I ran PBEsol calculations in VASP 6.6.1 for 15 hydrogen interstitials in crystals that contain silicon, and the table gives the defect formation energy and maximum shift of a host atom that came out of them.

```
crystal    crystal structure                            defect  defect formation energy (eV)  max. shift of a host atom (Å)
Li2SiO3               Cmc2_1  H interstitial, cell of 37 atoms                         3.563                            0.7
Si3Ge3N8                 P-6  H interstitial, cell of 29 atoms                         2.363                            0.2
Si                       R-3  H interstitial, cell of 33 atoms                         0.677                            0.5
Si2GeSn                 Pmm2  H interstitial, cell of 25 atoms                         0.879                            0.6
SiGeSn2O8               Cmmm  H interstitial, cell of 25 atoms                         0.986                            0.3
Si5Sn                   P3m1  H interstitial, cell of 37 atoms                         1.335                            0.6
CoNiSi4                 Pmmn  H interstitial, cell of 25 atoms                         0.904                            0.1
Ge2SiN4                   Cc  H interstitial, cell of 29 atoms                         2.024                            0.1
CoSi                   P2_13  H interstitial, cell of 33 atoms                         0.714                            0.1
SiO2                  rutile  H interstitial, cell of 25 atoms                         5.567                            0.2
LaMg4Si3              P4/mmm  H interstitial, cell of 33 atoms                        -0.073                            0.2
Zn4SiSnO8                I-4  H interstitial, cell of 29 atoms                         0.424                            0.2
SiSnC2                  P3m1  H interstitial, cell of 33 atoms                         1.999                            0.2
Si3Ge2                  R-3m  H interstitial, cell of 31 atoms                         1.297                            0.5
ZnSiO3                   R32  H interstitial, cell of 41 atoms                         3.172                            0.4
```

The maximum shift of a host atom and the defect formation energy do not appear to be related in any clear way here. Averaged over the 5 crystals that contain oxygen, the defect formation energy is 2.742 eV, compared with 1.212 eV for the remaining crystals. The highest defect formation energy in the table belongs to the H interstitial in SiO2, at 5.567 eV, and the lowest to the H interstitial in LaMg4Si3, at -0.073 eV. All defects here are neutral. Their energies refer to atoms exchanged with the pure elements.